### Computed formation energy, lattice parameter a and density for crystals of space group Pm-3

For 11 crystals of space group Pm-3, the table lists the formation energy, lattice parameter a and density as computed with PET-MAD-S 1.6. I ran all calculations in UPET.

\begin{tabular}{lrrr}
\hline
crystal & formation energy (eV/atom) & a (Å) & density (g/cm³) \\
\hline
W7Mo & 0.1276 & 5.05 & 17.778 \\
Nb7Mo & 0.0272 & 5.24 & 8.624 \\
Nb6AlBi & -0.1469 & 5.28 & 8.927 \\
Lu6CdAu & -0.1908 & 5.83 & 11.417 \\
Nb6AlSn & -0.2222 & 5.26 & 8.023 \\
Lu6AuHg & -0.2380 & 5.81 & 12.263 \\
Nb6AlGa & -0.2385 & 5.19 & 7.787 \\
Ta7Ir & -0.2407 & 5.19 & 17.341 \\
Lu6InAu & -0.2672 & 5.83 & 11.419 \\
Nb6AuIr & -0.2821 & 5.19 & 11.269 \\
Nb6AlSb & -0.2950 & 5.25 & 8.090 \\
\hline
\end{tabular}

Within this table, the formation energy and the density appear to be unrelated. Although the formation energy of Lu6AuHg (-0.2380 eV/atom) is close to that of Nb6AlGa (-0.2385 eV/atom), their densities differ markedly, at 12.263 g/cm³ and 7.787 g/cm³.